### Computed lattice parameter a and formation energy of selected crystals of space group P-43m that contain sulfur

This entry collects calculated values of the lattice parameter a and formation energy for 10 crystals of space group P-43m that contain sulfur. All calculations were carried out in VASP 6.6.1 at the PBE level.

```
crystal	a (Å)	formation energy (eV/atom)
Rb3NaLi4S4	6.893	-0.8894
Zn4SO3	4.829	-1.1996
Li4InAg3S4	6.187	-0.6050
Cd4SeS3	5.999	-0.6264
Cd4Se3S	6.134	-0.6209
K4SeS4	6.566	-0.6801
Be4SeS3	4.953	-0.9812
Mg3ZnS4	5.631	-1.2563
MgZn3S4	5.508	-0.9496
Zn4Se3S	5.664	-0.7242
```

The formation energy ranges from -1.2563 eV/atom for Mg3ZnS4 to -0.6050 eV/atom for Li4InAg3S4. For most pairs of crystals in the table, the one with the higher formation energy also has the larger lattice parameter a. Cd4SeS3 and Rb3NaLi4S4 illustrate that the relation is not strict: Cd4SeS3 has the higher formation energy of the two (-0.6264 eV/atom against -0.8894 eV/atom), yet the smaller lattice parameter a (5.999 Å against 6.893 Å). For the subset of 4 crystals that contain zinc, the average formation energy amounts to -1.0324 eV/atom, whereas the other crystals give an average of -0.7338 eV/atom.